**Crystals that contain gallium: computed minimum direct gaps**

For 12 crystals that contain gallium, the minimum direct gaps given here come from r2SCAN calculations run in VASP. All crystal structures are those relaxed with PBEsol before the present runs. Values of mean atomic mass come from the chemical formula rather than from the calculations.

| crystal | structure | mean atomic mass (u) | minimum direct gap (eV) |
|---|---|---|---|
| Al2GaB2N5 | Cm | 22 | 3.6 |
| LiGaO2 | I4_1/amd | 27 | 4.5 |
| LiGaO2 | R-3m | 27 | 5.0 |
| ScAl3Ga2N6 | P3m1 | 29 | 3.4 |
| Sc3GaO6 | R3 | 30 | 5.0 |
| ZnAlGaO4 | R3m | 32 | 2.5 |
| ScGaCu2O4 | P-3m1 | 38 | 2.0 |
| Ga5CuS8 | P-42m | 48 | 1.5 |
| GaIn4P5 | Imm2 | 68 | 1.2 |
| Al4GaSb4P | R3m | 70 | 0.5 |
| GaIn2As3 | I-4m2 | 87 | 0.2 |
| Ga2HgTe4 | I-4 | 121 | 1.2 |

The 5 crystals that contain oxygen have a mean minimum direct gap of 3.8 eV, the others one of 1.7 eV. A higher mean atomic mass generally goes with a smaller minimum direct gap across these crystals. Sc3GaO6 and Al2GaB2N5 go against this tendency: Sc3GaO6 has the higher mean atomic mass (30 u against 22 u), yet its minimum direct gap is larger (5.0 eV against 3.6 eV). Whether all of these crystals can be made is beyond what such calculations show. A few exist only as computed structures.